Calculations with PBEsol in the unnamed code give the surface energy, maximum atomic spin moment and work function of the 8 films that contain manganese shown in the table.

```
crystal       crystal structure    film  surface energy (J/m²)  max. spin moment of an atom (μB)  work function (eV)
MnCoTeC(100)             Pmn2_1   8.8 Å                  0.111                              1.76                4.61
CaMnBi2(100)             P4/nmm   6.8 Å                  0.661                              2.76                3.68
LaMnSi2(001)               Cmcm   8.0 Å                  1.572                              2.62                3.68
NbMnSi2(001)               P2_1  14.3 Å                  1.996                              0.71                3.60
Mn2GaCo(110)              F-43m   4.0 Å                  2.454                              3.77                4.31
MnCo3(110)               P4/mmm   3.9 Å                  2.530                              3.33                4.88
MnBe3(111)           Cu3Au type   7.4 Å                  2.740                              0.03                5.23
MnFe2Co(110)               P4mm   5.9 Å                  2.986                              2.93                4.89
```

A larger work function mostly goes with a higher surface energy in this table. Compare MnCoTeC(100) and NbMnSi2(001): the work function is 4.61 eV for MnCoTeC(100) and 3.60 eV for NbMnSi2(001), so MnCoTeC(100) has the larger work function. Its surface energy, however, is lower: 0.111 J/m² against 1.996 J/m². Reading down the surface energy column, the highest value is that of MnFe2Co(110), 2.986 J/m², and the lowest value is that of MnCoTeC(100), 0.111 J/m².